# Computed minimum direct gaps for a set of crystals that contain germanium

We begin with a table of 7 crystals that contain germanium and their minimum direct gaps. The values come from calculations with PBE+D3, carried out in GPAW 26.7.0. These calculations start from structures that had been relaxed with PBEsol, not with the method used for the values themselves. The column with the mean atomic mass is not calculated. Its values follow from the formula of each crystal.

```json
[
  {"crystal": "Ge3N4 (P31c)", "mean atomic mass (u)": 39.13, "minimum direct gap (eV)": 2.29},
  {"crystal": "SiGeSnO6 (P2)", "mean atomic mass (u)": 35.05, "minimum direct gap (eV)": 2.96},
  {"crystal": "GeSn3O8 (C2/m)", "mean atomic mass (u)": 46.40, "minimum direct gap (eV)": 1.02},
  {"crystal": "GeO2 (P3_221)", "mean atomic mass (u)": 34.88, "minimum direct gap (eV)": 3.51},
  {"crystal": "Si2GeO6 (C222)", "mean atomic mass (u)": 24.98, "minimum direct gap (eV)": 4.74},
  {"crystal": "Ge3N2O3 (Cmc2_1)", "mean atomic mass (u)": 36.74, "minimum direct gap (eV)": 1.37},
  {"crystal": "SiGePb2O8 (P3)", "mean atomic mass (u)": 53.59, "minimum direct gap (eV)": 1.43}
]
```

There is a tendency in the table for the mean atomic mass to be lower where the minimum direct gap is larger. We should not read too much into this tendency. For Ge3N4 the minimum direct gap is 2.29 eV and for Ge3N2O3 it is 1.37 eV, so Ge3N4 has the larger minimum direct gap. Its mean atomic mass, however, is higher, at 39.13 u against 36.74 u.